The ionisation energy, electron affinity and minimum direct gap of films with (001) faces

The following table holds the ionisation energy, electron affinity and minimum direct gap of 15 films with (001) faces. Each value was obtained from an LDA calculation in GPAW. The crystal structures had been relaxed beforehand with a different method, PBEsol.

```
crystal          crystal structure                     film  ionisation energy (eV)  electron affinity (eV)  minimum direct gap (eV)
Ba2Ca3Cl10(001)                  –  10 Å, Ba at the surface                    5.56                    1.48                      4.1
LiGaO2(001)               P4_12_12                    8.0 Å                    6.64                    4.05                      2.6
PtI2(001)                   P2_1/c                   13.4 Å                    5.80                    5.23                      0.6
TiO2(001)                 I4_1/amd                   14.3 Å                    6.56                    5.30                      1.6
HfO2(001)                        –   10 Å, O at the surface                    6.23                    2.81                      3.6
GeSnO4(001)                 P2_1/c                    5.1 Å                    7.54                    6.62                      0.9
LiAlO2(001)               P4_12_12                    9.4 Å                    6.63                    2.83                      3.8
Zr3Se2O4(001)                    –   8 Å, Se at the surface                    6.05                    5.33                      0.8
NaSb(001)                   P2_1/c                   11.0 Å                    3.69                    2.92                      0.9
ZrO2(001)                        –   8 Å, Zr at the surface                    5.49                    2.52                      3.0
SnF2(001)                 P4_12_12                   10.3 Å                    5.54                    2.69                      2.8
SiGeO4(001)                   P2_1                    7.0 Å                    8.06                    4.99                      3.1
Ta2O5(001)                    C2/c                   13.4 Å                    8.72                    6.08                      2.7
SnO2(001)                 P4_2/mnm                    8.0 Å                    6.77                    6.27                      0.5
InS(001)                      Pnnm                    3.9 Å                    5.61                    4.28                      1.4
```

Crystals with a larger minimum direct gap tend to have a smaller electron affinity. Compare Ta2O5(001) with NaSb(001). The minimum direct gap is 2.7 eV for Ta2O5(001) and 0.9 eV for NaSb(001). The electron affinity, however, is 6.08 eV for Ta2O5(001) and 2.92 eV for NaSb(001), so it is larger for Ta2O5(001). The tendency also fails for LiAlO2(001) and ZrO2(001). The minimum direct gap is larger for LiAlO2(001) (3.8 eV) than for ZrO2(001) (3.0 eV). The electron affinity, by contrast, is larger for LiAlO2(001) (2.83 eV) than for ZrO2(001) (2.52 eV).